Using VASP 6.6.1 with PBEsol, the minimum optical phonon frequency, elastic constant C13 and elastic constant C11 were calculated for 18 crystals of space group P4mm, and the results are gathered in the table.

```
crystal,min. optical phonon at Γ (cm⁻¹),C13 (GPa),C11 (GPa)
W2Si3Ge,132,100.7,417
Nb2Si2CN,147,165.8,412
TiAlRhRu,156,133.9,351
MoTeO6,-106,42.9,347
Al3NiIrRu,109,137.3,347
TaAlCoCu,136,149.0,264
PbTiO3,89,75.0,250
TaAl3Rh2,108,151.9,243
CdCoNiGe,98,117.7,224
Ti2CuAg,153,118.2,187
BaPd2GeP,94,60.8,151
Na2Mg2CS,54,25.8,104
NaLiCu2Se2,65,26.8,103
Na2Mg2SbP,74,18.8,75
K2Mg2SbP,85,15.1,65
Cs2Mg2SbP,53,11.8,55
KNaAl2Ge2,69,15.1,53
CsKIBr,24,4.1,20
```

The highest minimum optical phonon frequency in the table belongs to TiAlRhRu (156 cm⁻¹), and the lowest to MoTeO6 (-106 cm⁻¹). Broadly, crystals with a higher minimum optical phonon frequency also tend to have a higher elastic constant C13. K2Mg2SbP does not fit this tendency: its minimum optical phonon frequency is higher than that of MoTeO6 (85 cm⁻¹ against -106 cm⁻¹), yet its elastic constant C13 is lower (15.1 GPa against 42.9 GPa). Ti2CuAg and TaAl3Rh2 also go against the tendency. With 153 cm⁻¹, Ti2CuAg has the higher minimum optical phonon frequency of the two (TaAl3Rh2: 108 cm⁻¹), but its elastic constant C13 of 118.2 GPa is lower than the 151.9 GPa found for TaAl3Rh2. The phonon frequencies below follow the usual convention, with imaginary frequencies written as negative numbers. A structure with such a value is not stable in the form shown.